For 11 crystals that contain tantalum, I calculated the maximum zone-centre phonon frequency without LO shift, Young's modulus and transverse speed of sound with PET-OMat-S in UPET, and the results are in the table below.

| crystal | structure | max. phonon at Γ, no LO shift (cm⁻¹) | Young's modulus (GPa) | transverse speed of sound (km/s) |
|---|---|---|---|---|
| TaFePb2O6 | C2/m | 741 | 126.4 | 2.3 |
| TiTaAl8Co2 | Imm2 | 443 | 142.5 | 3.2 |
| TaNbMo2 | Pmmm | 246 | 162.3 | 2.3 |
| Ta3MoN2 | P3m1 | 549 | 180.6 | 2.2 |
| Ti2TaAl12Mo | P4/mmm | 360 | 199.2 | 4.2 |
| Ta3VO8 | Cmmm | 757 | 214.5 | 3.1 |
| Y4TaN5 | I4 | 502 | 275.8 | 4.0 |
| TaW4 | C2/m | 201 | 299.2 | 2.5 |
| TaWMo2P4 | Pmm2 | 431 | 333.2 | 3.8 |
| TaNb3N4 | Pmm2 | 645 | 532.2 | 4.7 |
| Ta2NbVN4 | Pmm2 | 670 | 538.8 | 4.4 |

Where the Young's modulus is higher, the transverse speed of sound tends to be higher too. TaW4 and Ti2TaAl12Mo go the other way. The Young's modulus is 299.2 GPa for TaW4 and 199.2 GPa for Ti2TaAl12Mo, so higher for TaW4, but the transverse speed of sound of TaW4 is lower, 2.5 km/s against 4.2 km/s. On average, the Young's modulus is 411.1 GPa for the 3 crystals that contain niobium and 221.4 GPa for the others.